Crystals of four elements: volume per atom, elastic constant C13, Poisson's ratio and elastic constant C44

The table below lists the volume per atom, elastic constant C13, Poisson's ratio and elastic constant C44 of 17 crystals of four elements. I calculate all values with r2SCAN in VASP 6.6.1.

```
crystal      structure  volume per atom (Å³)  C13 (GPa)  Poisson's ratio  C44 (GPa)
AlSiCN            P3m1                 10.37         80            0.207      127.9
TaAlPb2O6       P4/mmm                 12.24        123            0.252      118.9
Ba2TiSnO6         P4mm                 13.67         88            0.227      107.4
BaSrZr2O6       P4/mmm                 14.59         81            0.252       82.8
Ba2InSbO6       P4/mmm                 14.48         75            0.246       76.8
BaTaPO2         P4/mmm                 17.20         47            0.249       63.5
Sc2Al4FeGe2     I4/mmm                 16.94         58            0.249       56.5
Ga2CdSiAs4       I-42m                 23.41         52            0.255       53.4
InBPN             P3m1                 13.89         55            0.256       52.5
GaInSbP            R3m                 27.23         29            0.260       29.1
BeAg2SnS4        I-42m                 21.12         56            0.351       26.0
GaCdAsSe           R3m                 25.52         37            0.296       24.3
Al4Bi2SbP         P3m1                 28.46         26            0.269       24.1
In2AgAsSe2       I-4m2                 28.25         45            0.353       21.4
TiCdCu2Se4       I-42m                 23.33         57            0.380       20.4
AlCdSbSe           R3m                 29.05         32            0.304       20.4
Cd3HgSeS3         P3m1                 26.47         43            0.374       13.7
```

- I see a tendency for the elastic constant C44 to be lower in crystals whose Poisson's ratio is higher.
- Against this tendency, TaAlPb2O6 has a higher Poisson's ratio than Ba2InSbO6 (0.252 against 0.246) and yet a higher elastic constant C44 (118.9 GPa against 76.8 GPa).
- BaSrZr2O6 and BaTaPO2 break the trend too: BaSrZr2O6 has the higher Poisson's ratio (0.252 against 0.249), yet its elastic constant C44 of 82.8 GPa is higher than the 63.5 GPa of BaTaPO2.
- The Poisson's ratio is highest for TiCdCu2Se4, at 0.380, and lowest for AlSiCN, at 0.207.
- Compare TaAlPb2O6 and Sc2Al4FeGe2. Their Poisson's ratio is nearly equal, 0.252 against 0.249, yet the elastic constant C44 is 118.9 GPa for the one and 56.5 GPa for the other.

Keep in mind that calculations like these say nothing about whether each crystal can be made. Some exist only on paper.